For 10 crystals that contain silicon, the table gives the formation energy, density of states near the Fermi level, density and volume per atom as calculated with BLYP in VASP.

```
crystal,structure,formation energy (eV/atom),DOS within 0.2 eV of the Fermi level (states/eV per atom),density (g/cm³),volume per atom (Å³)
CoNi3Si4,R3,-0.1597,0.401,6.04,11.93
Ti3TaSi2Ge2,Pmmm,-0.2009,0.619,6.52,16.75
V3Si,Pm-3n,-0.3125,1.665,5.57,13.48
TiTaSi,P-62m,-0.4495,0.899,8.66,16.42
TiTa2Si2,P4/mbm,-0.4558,0.316,9.57,16.18
TiNbSi,P-62m,-0.5179,0.897,5.62,16.63
TiNb2Si2,P4/mbm,-0.5478,0.324,5.88,16.38
HfTiSi,P-62m,-0.5980,0.657,7.88,17.87
ZrTiSi,P-62m,-0.6532,0.809,5.05,18.32
Zr2TiSi2,P4/mbm,-0.6738,1.061,5.16,18.43
```

The volume per atom ranges from 11.93 Å³ for CoNi3Si4 to 18.43 Å³ for Zr2TiSi2. As a rule, where the volume per atom is larger, the formation energy is lower. One departure is seen for Ti3TaSi2Ge2, whose volume per atom of 16.75 Å³ is larger than the 16.18 Å³ of TiTa2Si2, while its formation energy of -0.2009 eV/atom is higher than the -0.4558 eV/atom of TiTa2Si2. Ti3TaSi2Ge2 and TiNbSi have nearly the same volume per atom (16.75 Å³ and 16.63 Å³), but clearly different formation energies (-0.2009 eV/atom and -0.5179 eV/atom).